For 14 crystals of space group P6_3/mmc, the formation energies were calculated with PBE using Quantum ESPRESSO 7.5, and the results are collected in the table below. Unlike the other columns, the mean atomic mass is taken from the formula rather than from the calculations.

| crystal | mean atomic mass (u) | formation energy (eV/atom) |
|---|---|---|
| Al3Si | 27 | 0.12 |
| CaMg2 | 30 | -0.11 |
| YAlO3 | 33 | -3.23 |
| Ti3AlSi2 | 38 | -0.29 |
| Zn4GaInO7 | 43 | -1.53 |
| BaTiO3 | 47 | -2.94 |
| Al3In | 49 | 0.17 |
| BaVS3 | 57 | -1.39 |
| BaZrS3 | 65 | -1.79 |
| YMnSe3 | 76 | -1.08 |
| TiCd2 | 91 | 0.17 |
| TiPd3 | 92 | -0.65 |
| TaN | 97 | -1.02 |
| AlInTe3 | 105 | -0.20 |

There is no evident trend linking the formation energy to the mean atomic mass across these entries. If the table is divided according to whether the crystals contain oxygen, the 3 that do have a mean formation energy of -2.57 eV/atom and the rest -0.55 eV/atom.